**Table of mean nearest-neighbour distance and density for crystals that contain arsenic**

For 8 crystals that contain arsenic, the mean nearest-neighbour distance and density were calculated with PET-MAD-S 1.6+D3(BJ) in UPET 0.3.1 and collected in the table below. Unlike the other columns, the mean atomic mass was derived from the formula rather than calculated.

| crystal | mean nearest-neighbour distance (Å) | mean atomic mass (u) | density (g/cm³) |
|---|---|---|---|
| As2Te3 (C2/m) | 2.8608 | 107 | 6.244 |
| AgBiAsCl (R3m) | 2.7424 | 107 | 7.212 |
| Ba2Cd2BiAsF2 (P4mm) | 2.7361 | 103 | 6.914 |
| AsI3 (R-3) | 2.6790 | 114 | 5.001 |
| GaIn6As7 (R3m) | 2.5864 | 92 | 5.593 |
| Ga5As2P3 (R3m) | 2.3654 | 59 | 4.700 |
| B4As3N (Pmm2) | 1.8242 | 35 | 5.129 |
| AsPO4 (Pnma) | 1.5779 | 28 | 3.778 |

A higher density mostly went together with a larger mean nearest-neighbour distance. The tendency did not hold for AgBiAsCl and As2Te3. With a higher density (7.212 g/cm³ against 6.244 g/cm³), AgBiAsCl nevertheless had the smaller mean nearest-neighbour distance of the two (2.7424 Å against 2.8608 Å). AgBiAsCl showed the highest density in the table (7.212 g/cm³), while the lowest density, 3.778 g/cm³, was found for AsPO4.